Take 10 films that contain silicon. Their ionisation energy and band gap, as listed below, were obtained from WC calculations in GPAW. One point on the geometry. The structures come from an earlier relaxation with PBE.

| crystal | crystal structure | film | ionisation energy (eV) | band gap (eV) |
|---|---|---|---|---|
| SiO2(0001) | – | 9 Å, O at the surface | 8.40 | 3.646 |
| MgSiO3(001) | – | 7 Å, O at the surface | 6.69 | 3.287 |
| SiC(10-10) | P6_3mc | 10.7 Å, H-capped | 4.97 | 2.482 |
| Si5Se2O8(0001) | – | 9 Å, Se at the surface | 6.43 | 2.356 |
| Si3N4(0001) | P6_3/m | 7.3 Å | 5.80 | 1.864 |
| Mg3Si3S2O7(001) | – | 7 Å, S at the surface | 6.01 | 1.681 |
| SiGe4(100) | C2/m | 5.8 Å, H-capped | 4.85 | 1.566 |
| Mg3Si3Se2O7(001) | – | 7 Å, Se at the surface | 4.93 | 0.974 |
| Si2GeN4(010) | P2_1/m | 7.5 Å | 5.86 | 0.925 |
| Si2GeC(100) | Pmn2_1 | 3.4 Å | 4.85 | 0.804 |

5 of the crystals contain oxygen. Their average ionisation energy comes to 6.49 eV. The other crystals average 5.27 eV. The band gap and the ionisation energy tend to move together. A larger band gap usually comes with a higher ionisation energy. There can be exceptions. SiC(10-10) and Mg3Si3S2O7(001) break the pattern. The band gap of SiC(10-10) is larger: 2.482 eV against 1.681 eV. But its ionisation energy is lower: 4.97 eV against 6.01 eV.